Below are 16 crystals that contain cadmium with their reflectance at 589 nm and minimum optical phonon frequency, each calculated with PBEsol using VASP 6.6.1.

```json
[
  {"crystal": "CdTe", "structure": "P3_121", "reflectance at 589 nm (%)": 43.94, "min. optical phonon at Γ (cm⁻¹)": 14.77},
  {"crystal": "CdPbP2", "structure": "P-4m2", "reflectance at 589 nm (%)": 33.88, "min. optical phonon at Γ (cm⁻¹)": 47.26},
  {"crystal": "NaCdF3", "structure": "cubic perovskite", "reflectance at 589 nm (%)": 4.08, "min. optical phonon at Γ (cm⁻¹)": -125.71},
  {"crystal": "KCdF3", "structure": "cubic perovskite", "reflectance at 589 nm (%)": 4.67, "min. optical phonon at Γ (cm⁻¹)": -46.26},
  {"crystal": "CdSnP2", "structure": "P-4m2", "reflectance at 589 nm (%)": 32.54, "min. optical phonon at Γ (cm⁻¹)": 55.97},
  {"crystal": "CdCN2", "structure": "R-3m", "reflectance at 589 nm (%)": 15.99, "min. optical phonon at Γ (cm⁻¹)": 192.89},
  {"crystal": "CdHgS2", "structure": "P4/mmm", "reflectance at 589 nm (%)": 33.13, "min. optical phonon at Γ (cm⁻¹)": 49.95},
  {"crystal": "CsCdF3", "structure": "cubic perovskite", "reflectance at 589 nm (%)": 6.46, "min. optical phonon at Γ (cm⁻¹)": 77.25},
  {"crystal": "Zn3Cd2TeS4", "structure": "R3m", "reflectance at 589 nm (%)": 24.56, "min. optical phonon at Γ (cm⁻¹)": 20.69},
  {"crystal": "CdGeP2", "structure": "I-42d", "reflectance at 589 nm (%)": 43.94, "min. optical phonon at Γ (cm⁻¹)": 59.43},
  {"crystal": "CdSiAs2", "structure": "I-42d", "reflectance at 589 nm (%)": 46.12, "min. optical phonon at Γ (cm⁻¹)": 44.65},
  {"crystal": "CdCu2SnSe4", "structure": "I-42m", "reflectance at 589 nm (%)": 28.14, "min. optical phonon at Γ (cm⁻¹)": 44.71},
  {"crystal": "Ba3CdO4", "structure": "Amm2", "reflectance at 589 nm (%)": 18.10, "min. optical phonon at Γ (cm⁻¹)": -162.48},
  {"crystal": "CdCu2SiSe4", "structure": "I-42m", "reflectance at 589 nm (%)": 31.78, "min. optical phonon at Γ (cm⁻¹)": 42.58},
  {"crystal": "CdCu2SiTe4", "structure": "I-42m", "reflectance at 589 nm (%)": 35.18, "min. optical phonon at Γ (cm⁻¹)": 39.92},
  {"crystal": "RbCdF3", "structure": "cubic perovskite", "reflectance at 589 nm (%)": 5.24, "min. optical phonon at Γ (cm⁻¹)": 54.94}
]
```

In these crystals, the reflectance at 589 nm does not follow the minimum optical phonon frequency in any clear way. In the series NaCdF3 4.08 %, KCdF3 4.67 %, RbCdF3 5.24 %, CsCdF3 6.46 %, one element moves down its group of the periodic table, and the reflectance at 589 nm rises at each step. A negative value in the phonon table marks an imaginary frequency, and an imaginary frequency shows that the structure is not stable in this form.